# Computed volume per atom, net spin moment per atom and formation energy of selected crystals of space group Pmmm

For 6 crystals of space group Pmmm, the volume per atom, net spin moment per atom and formation energy were computed with PBEsol, using the unnamed plane-wave code. The results are given in the table.

```json
[
  {"crystal": "VMnB4", "volume per atom (Å³)": 7.52, "net moment per atom (μB)": 0.00, "formation energy (eV/atom)": -0.541},
  {"crystal": "ScCoH2", "volume per atom (Å³)": 8.99, "net moment per atom (μB)": 0.06, "formation energy (eV/atom)": -0.269},
  {"crystal": "NbVIr2O8", "volume per atom (Å³)": 10.67, "net moment per atom (μB)": 0.05, "formation energy (eV/atom)": -1.687},
  {"crystal": "Sr2MnAlO5F", "volume per atom (Å³)": 10.85, "net moment per atom (μB)": 0.30, "formation energy (eV/atom)": -2.793},
  {"crystal": "MnFe3Ni5Pt3", "volume per atom (Å³)": 12.14, "net moment per atom (μB)": 1.39, "formation energy (eV/atom)": -0.122},
  {"crystal": "InFe3Co2Ir2", "volume per atom (Å³)": 13.11, "net moment per atom (μB)": 1.62, "formation energy (eV/atom)": 0.089}
]
```

The volume per atom is largest for InFe3Co2Ir2 (13.11 Å³) and smallest for VMnB4 (7.52 Å³). The net spin moment per atom and the volume per atom tend to go together in this table: a larger net spin moment per atom usually comes with a larger volume per atom. The trend does not hold for ScCoH2 and NbVIr2O8. The net spin moment per atom is 0.06 μB for ScCoH2 and 0.05 μB for NbVIr2O8, while the volume per atom is 8.99 Å³ and 10.67 Å³ respectively, so the volume per atom of ScCoH2 is smaller.